## Effective hole mass, minimum optical phonon frequency and longitudinal speed of sound for a set of crystals of space group Cmmm

The effective hole mass, minimum optical phonon frequency and longitudinal speed of sound given here for 13 crystals of space group Cmmm were calculated, with PBEsol as the method and Quantum ESPRESSO as the code.

| crystal | hole mass (mₑ) | min. optical phonon at Γ (cm⁻¹) | longitudinal speed of sound (km/s) |
|---|---|---|---|
| Si3GeO8 | 1.2 | 201 | 10.49 |
| Si2GeSnO8 | 1.3 | 154 | 8.88 |
| SiGe2SnO8 | 1.4 | 146 | 8.18 |
| Sc2AlInN4 | 0.3 | 137 | 8.54 |
| ScPO4 | 1.9 | 125 | 9.88 |
| TiGe2SnO8 | 1.5 | 123 | 7.94 |
| HfSnO4 | 1.7 | 119 | 6.43 |
| ScSbO4 | 1.6 | 114 | 7.55 |
| SiGe2PbO8 | 1.5 | 96 | 7.09 |
| ZrGe2SnO8 | 1.6 | 86 | 7.62 |
| HfGe2SnO8 | 1.5 | 85 | 7.09 |
| Si2SnPbO8 | 1.4 | 83 | 7.33 |
| HfSiGe2O8 | 1.7 | 53 | 7.78 |

In most cases, the crystal with the higher longitudinal speed of sound also has the higher minimum optical phonon frequency. An example that does not fit is HfSiGe2O8, whose longitudinal speed of sound (7.78 km/s) is higher than that of HfSnO4 (6.43 km/s), although its minimum optical phonon frequency (53 cm⁻¹) is lower than that of HfSnO4 (119 cm⁻¹). The series TiGe2SnO8 7.94 km/s, ZrGe2SnO8 7.62 km/s, HfGe2SnO8 7.09 km/s replaces one element by the next heavier member of its group, and the longitudinal speed of sound drops each time. Averaged over the 3 crystals that contain hafnium, the longitudinal speed of sound is 7.10 km/s. For the rest it is 8.35 km/s. Of all entries, Si3GeO8 has the highest longitudinal speed of sound (10.49 km/s), while HfSnO4 has the lowest (6.43 km/s). These results say nothing about whether every crystal listed can actually be made. Some of them exist only on paper.